For 16 crystals of two elements, the density and volume per atom were calculated with LDA, using CP2K. The results are given in the following table. Values of the mean atomic mass were taken from the chemical formula and did not come from the calculations.

```
crystal  structure  mean atomic mass (u)  density (g/cm³)  volume per atom (Å³)
Si7Sn          R3m                    39            3.112                 21.03
CrN      rock salt                    33            6.770                  8.09
Sn6O         P-31m                   104            7.487                 23.07
AgSn          P4mm                   113            9.063                 20.76
In2Cu       I4/mcm                    98            8.692                 18.67
ZrGe     NiAs type                    82            6.704                 20.29
GaSe           R3m                    74            5.214                 23.68
CuS      rock salt                    48            5.851                 13.57
CaGa5        P-6m2                    65            5.395                 19.94
HgSe     NiAs type                   140           10.182                 22.80
Sc2O3     P4_2/mcm                    28            3.669                 12.48
Ti2O3         R-3c                    29            4.818                  9.91
SiGe2         Imm2                    58            4.571                 20.99
Si3C            Cm                    24            2.743                 14.57
ZnS         P6_3mc                    49            4.324                 18.71
Ge2Sn        P-3m1                    88            5.742                 25.44
```

On the whole, the density increased with the mean atomic mass, so that crystals with a higher mean atomic mass mostly had a higher density. This did not hold for GaSe and CrN. The mean atomic mass of GaSe, 74 u, exceeded that of CrN, 33 u, but the density of GaSe was lower, at 5.214 g/cm³ against 6.770 g/cm³. GaSe was less dense than CrN even though its atoms were heavier. The explanation was the volume per atom, which was 23.68 Å³ for GaSe compared with 8.09 Å³ for CrN.

Volumes calculated with LDA tend to be slightly smaller than measured, so the resulting densities are slightly high.